**Computed values of densities of states at the Fermi level for crystals that contain selenium**

The table below lists the densities of states at the Fermi level of 7 crystals that contain selenium, as calculated with LDA in GPAW. Before the calculations, the structures were relaxed with rVV10. The mean atomic mass is obtained from the formula, not from the computational results.

```
crystal   structure  DOS at the Fermi level (states/eV per atom)  mean atomic mass (u)
Mo3Se2S4      P-3m1                                         0.43                  63.8
TiGeSe4        P2/m                                         0.35                  72.7
TiSnSe4        P2/m                                         0.33                  80.4
WSnSeS3        P3m1                                         0.36                  79.6
V3Se2S4       P-3m1                                         0.75                  48.8
ReSnSeS3       P3m1                                         0.60                  80.0
Re2SeS3        P3m1                                         0.92                  91.3
```

Within this set, the density of states at the Fermi level does not follow the mean atomic mass in any recognizable way. For TiSnSe4 the mean atomic mass is 80.4 u and for ReSnSeS3 it is 80.0 u, nearly the same value, but the density of states at the Fermi level is 0.33 states/eV per atom for the former and 0.60 states/eV per atom for the latter.